# Table of transverse speed of sound, longitudinal speed of sound, lattice thermal conductivity at 300 K and elastic constant C12, crystals that contain tellurium

7 crystals that contain tellurium are listed below with their transverse speed of sound, longitudinal speed of sound, lattice thermal conductivity at 300 K and elastic constant C12. All values were calculated with PET-OMat-S in UPET 0.3.1.

```
crystal             transverse speed of sound (km/s)  longitudinal speed of sound (km/s)  lattice thermal conductivity at 300 K (W/(m K))  C12 (GPa)
CaTe (rock salt)                                2.35                                4.06                                                9         16
Zn3Te2S (P3m1)                                  2.17                                3.97                                                5         33
Zn2Cd2Te3Se (P3m1)                              1.71                                3.33                                                2         30
Cd4TeSe3 (P-43m)                                1.66                                3.37                                                5         35
ZnCd3Te4 (P3m1)                                 1.63                                3.17                                                3         29
GaCuHg2Te4 (I-4)                                1.62                                3.07                                                1         34
MgHgTe2 (I-42d)                                 1.48                                3.02                                                1         30
```

Where the longitudinal speed of sound is higher, the transverse speed of sound is usually higher too. Compare Cd4TeSe3 and Zn2Cd2Te3Se: longitudinal speed of sound 3.37 km/s against 3.33 km/s, transverse speed of sound 1.66 km/s against 1.71 km/s. Despite the higher longitudinal speed of sound, Cd4TeSe3 has the lower transverse speed of sound.